Table of band gap and effective electron mass for crystals of space group R-3m that contain oxygen

This table collects calculated band gap and effective electron mass for 16 crystals of space group R-3m that contain oxygen. All values come from PBEsol calculations carried out in VASP 6.6.1.

```
crystal	band gap (eV)	electron mass (mₑ)
InAg7O4	0.34	0.217
Li2TaCo3O8	0.83	1.865
InOF	1.35	0.191
Sc3NO3	1.83	0.621
Sc4CuAg3O8	2.08	0.618
SrCa2Zr2Nb2O12	2.24	0.540
YCuO2	2.62	0.649
SrCaO2	3.24	0.520
Ca4ZnO5	3.24	0.545
BaSrZrHfO6	3.36	0.477
RbYO2	3.57	0.581
Cs2CdTe2O6	3.58	2.125
K2MgC2O6	4.02	1.103
Ba2SrNb2O8	4.38	0.431
Mg3P2O8	4.75	0.423
SrCa2P2O8	5.44	1.362
```

The effective electron mass ranges from 0.191 mₑ for InOF to 2.125 mₑ for Cs2CdTe2O6. The values give no sign of a systematic link between the band gap and the effective electron mass. Although the band gap of RbYO2 (3.57 eV) is close to that of Cs2CdTe2O6 (3.58 eV), the effective electron mass is 0.581 mₑ for the one and 2.125 mₑ for the other.